Crystals of space group Fd-3m that contain oxygen: density and band gap

We calculated the density and band gap of 9 crystals of space group Fd-3m that contain oxygen with r2SCAN, using VASP. The values are collected below. The mean atomic mass is not a calculated result. It follows from the formula.

| crystal | density (g/cm³) | mean atomic mass (u) | band gap (eV) |
|---|---|---|---|
| Os2Sb2O7 | 9.289 | 66.9 | 0.160 |
| Cd2Os2O7 | 8.958 | 65.2 | 0.000 |
| Pb2Sb2O7 | 8.310 | 70.0 | 0.000 |
| Pb2As2O7 | 8.203 | 61.5 | 0.000 |
| Hf2Sb2O7 | 8.091 | 64.8 | 2.570 |
| Si2Bi2O7 | 8.078 | 53.3 | 3.114 |
| Y2Hf2O7 | 7.561 | 58.8 | 3.929 |
| In2Sn2O7 | 7.135 | 52.6 | 1.058 |
| MgZnO2 | 5.313 | 30.4 | 3.459 |

Sorting by density roughly reverses the order by band gap: a higher density mostly goes with a smaller band gap. Os2Sb2O7 and Pb2Sb2O7 break the pattern. Os2Sb2O7 has the higher density, 9.289 g/cm³ to 8.310 g/cm³, but its band gap is larger, 0.160 eV to 0.000 eV. Si2Bi2O7 and In2Sn2O7 also go against the trend: Si2Bi2O7 has the higher density (8.078 g/cm³ against 7.135 g/cm³), yet its band gap is larger than that of In2Sn2O7 (3.114 eV against 1.058 eV).